**Calculated band gap and lattice parameter b: crystals of space group P2_1/m that contain selenium**

For 7 crystals of space group P2_1/m that contain selenium, we calculated the band gap and lattice parameter b with r2SCAN+D3(BJ), using GPAW. The results are collected in the table.

```
crystal  band gap (eV)  b (Å)
SnSeS             1.08   3.74
TiSe3             0.17   3.55
Sn2SeS3           1.27   3.70
ReMoSe4           0.00   3.28
MoSe2             0.00   3.29
HfSeS             1.05   3.69
Mo2SeS3           0.90   3.20
```

The 4 crystals that contain sulfur have a mean band gap of 1.07 eV, the others one of 0.06 eV. If you compare the lattice parameter b and the band gap column, you will see that a larger lattice parameter b mostly goes with a larger band gap. MoSe2 and Mo2SeS3 go against this tendency. The lattice parameter b is 3.29 Å for MoSe2 and 3.20 Å for Mo2SeS3, so it is larger for MoSe2, but the band gap of MoSe2 is smaller: 0.00 eV compared with 0.90 eV.